Formation energy, density of states near the Fermi level and volume per atom of crystals that contain arsenic

For 9 crystals that contain arsenic, the formation energy, density of states near the Fermi level and volume per atom were calculated with revPBE in SIESTA, and the results are collected below. Only the mean atomic mass is not a calculated result. It is obtained from the formula.

| crystal | formation energy (eV/atom) | DOS within 0.2 eV of the Fermi level (states/eV per atom) | volume per atom (Å³) | mean atomic mass (u) |
|---|---|---|---|---|
| CsHg4As3 (P4/mmm) | -0.251 | 0.26 | 28.232 | 145.0 |
| BaPd2As2 (I4/mmm) | -0.785 | 0.46 | 22.605 | 100.0 |
| BaRu2As2 (I4/mmm) | -0.665 | 0.38 | 22.378 | 97.9 |
| GaIn2As2N (Imm2) | -0.052 | 0.10 | 23.439 | 77.2 |
| NiAs2 (Pnnm) | -0.160 | 0.40 | 17.369 | 69.5 |
| NiAs (zinc blende) | 0.208 | 0.87 | 19.087 | 66.8 |
| NiAs (NiAs type) | -0.178 | 0.65 | 14.956 | 66.8 |
| NiAs (rock salt) | 0.116 | 0.68 | 15.220 | 66.8 |
| Al3As2N (Imm2) | -0.576 | 0.02 | 18.675 | 40.8 |

The mean atomic mass and the volume per atom largely go together: a higher mean atomic mass usually comes with a larger volume per atom. NiAs2 and NiAs (zinc blende) provide a counterexample. The mean atomic mass of NiAs2 is higher (69.5 u against 66.8 u), but the volume per atom of NiAs2 is smaller (17.369 Å³ against 19.087 Å³). At 28.232 Å³, the volume per atom of CsHg4As3 is the largest in the table. At the other end stands NiAs (NiAs type), whose volume per atom of 14.956 Å³ is the smallest. The mean volume per atom is 16.658 Å³ for the 4 crystals that contain nickel and 23.066 Å³ for those that do not.